Table of band gap and formation energy for crystals that contain indium

For 11 crystals that contain indium, the band gap and formation energy were calculated with PBE using VASP, and the results are given in the following table. Unlike the other columns, the mean atomic mass was taken from the formula rather than calculated.

| crystal | structure | band gap (eV) | mean atomic mass (u) | formation energy (eV/atom) |
|---|---|---|---|---|
| LaZn2InAs | P4/nmm | 0.000 | 92 | -0.45 |
| In3B4Sb4As3 | R3m | 0.000 | 79 | 0.33 |
| In6SbN5 | Cm | 0.000 | 73 | 0.25 |
| InCuO | Aem2 | 0.000 | 65 | -0.45 |
| AlGa3In4SbN7 | Pm | 0.000 | 57 | -0.09 |
| ZrIn2SnO6 | R32 | 1.261 | 54 | -1.75 |
| YGaInN3 | Imm2 | 0.524 | 53 | -0.40 |
| YSc2In2N5 | R-3m | 1.327 | 48 | -0.95 |
| Al3InAsP3 | Pmm2 | 1.429 | 45 | -0.48 |
| Sc2AlIn3N6 | P2/m | 0.768 | 45 | -0.58 |
| Al2InN3 | P-3m1 | 2.345 | 35 | -0.58 |

Crystals with a higher mean atomic mass tended to have a smaller band gap. One exception was YSc2In2N5, whose mean atomic mass of 48 u was higher than the 45 u of Sc2AlIn3N6, while its band gap, 1.327 eV, was larger than that of Sc2AlIn3N6, 0.768 eV. Splitting the table gave a mean band gap of 0.000 eV for the 3 crystals that contain antimony and of 0.957 eV for the others.